The volume per atom, density of states near the Fermi level and maximum zone-centre phonon frequency without LO shift of 9 crystals of space group P6_3/mmc are given below. Each value is a calculated result. The calculations used PBE in SIESTA.

```
crystal	volume per atom (Å³)	DOS within 0.2 eV of the Fermi level (states/eV per atom)	max. phonon at Γ, no LO shift (cm⁻¹)
WN	10.33	0.316	586
LiTaF3	18.11	1.022	564
WMoN2	10.22	0.365	558
LiMgSn	22.55	0.388	267
La2Ir2I	29.31	0.704	209
SrPtAs	24.32	0.697	209
InAu2	19.84	0.277	153
CsCuI3	38.33	0.903	134
La	37.56	1.621	74
```

Of all crystals here, WN has the highest maximum zone-centre phonon frequency without LO shift. Its value is 586 cm⁻¹. The lowest maximum zone-centre phonon frequency without LO shift is that of La, at 74 cm⁻¹. The volume per atom mostly falls as the maximum zone-centre phonon frequency without LO shift grows. A few crystals may break this pattern. La2Ir2I and InAu2 go against this tendency. La2Ir2I has the higher maximum zone-centre phonon frequency without LO shift, 209 cm⁻¹ against 153 cm⁻¹. Yet its volume per atom is larger, 29.31 Å³ against 19.84 Å³.